## Table of band gaps for crystals of space group P3m1

The table lists 10 crystals of space group P3m1 together with their band gaps, calculated with HSE06 in VASP 6.6.1. The crystal structures had previously been relaxed with PBE+D3(BJ). The mean atomic mass given in the table is not a result of the calculations but follows directly from the chemical formula.

```
crystal     mean atomic mass (u)  band gap (eV)
CdI2                         122           3.18
Ta2TeSe3                     121           0.00
LaGaTe3                      118           0.73
PtMoTe2S2                    102           0.00
In4TeSeS2                     91           0.79
TiSn3Se5S3                    75           0.93
GaAgSeS                       72           0.00
MoSeS                         69           0.80
Zn2PCl                        49           0.43
Ti2VSe2S4                     48           0.00
```

The mean atomic mass gives no reliable indication of the band gap in this set. A similar mean atomic mass does not imply a similar band gap. For CdI2 and Ta2TeSe3 the mean atomic mass is 122 u and 121 u, while the band gap is 3.18 eV and 0.00 eV.